# Point defects in crystals that contain tin: outward shift of the neighbours and maximum shift of a host atom

This data set holds 12 point defects in crystals that contain tin with their outward shift of the neighbours and maximum shift of a host atom, all calculated with PET-OMAD-S using UPET.

| crystal | crystal structure | defect | mean outward shift of neighbours (Å) | max. shift of a host atom (Å) |
|---|---|---|---|---|
| Si10GeSn | Cm | Si vacancy (site 8 of 10), cell of 35 atoms | -0.4 | 0.841 |
| Hf2SnS6 | – | Sn-on-S antisite (next to 2 Hf and 1 Sn), sheet, cell of 27 atoms | 0.1 | 0.502 |
| Ge3Sn3N8 | P-6 | N vacancy (next to 2 Ge and 1 Sn), cell of 27 atoms | -0.1 | 0.439 |
| CdSnTe2 | R-3m | Te vacancy, cell of 27 atoms | 0.2 | 0.244 |
| SnPbSe2 | Cm | Se-on-Pb antisite (site 3 of 3), cell of 24 atoms | 0.0 | 0.232 |
| AuPtSn8 | C222 | Au-on-Sn antisite (site 2 of 2), cell of 30 atoms | 0.0 | 0.231 |
| SnS2 | Fd-3m | S-on-Sn antisite, cell of 24 atoms | -0.1 | 0.145 |
| Si3Ge4Sn | P-43m | Sn-on-Ge antisite, cell of 32 atoms | 0.1 | 0.137 |
| Sn2Pb3S5 | C2/m | Pb-on-S antisite (site 1 of 3), cell of 30 atoms | 0.1 | 0.135 |
| LaSn3 | Cu3Au type | La vacancy, cell of 31 atoms | -0.1 | 0.132 |
| Ni3Sn | Pmmn | Ni vacancy (site 1 of 2), cell of 31 atoms | 0.0 | 0.121 |
| Si4SnC5 | R3m | C vacancy (site 2 of 5), cell of 29 atoms | 0.1 | 0.083 |

No clear connection between the maximum shift of a host atom and the outward shift of the neighbours appeared in these data. The maximum shift of a host atom ranged from 0.083 Å for the C vacancy in Si4SnC5 to 0.841 Å for the Si vacancy in Si10GeSn. The 3 crystals that contain germanium averaged 0.472 Å in maximum shift of a host atom, while all other crystals averaged 0.203 Å.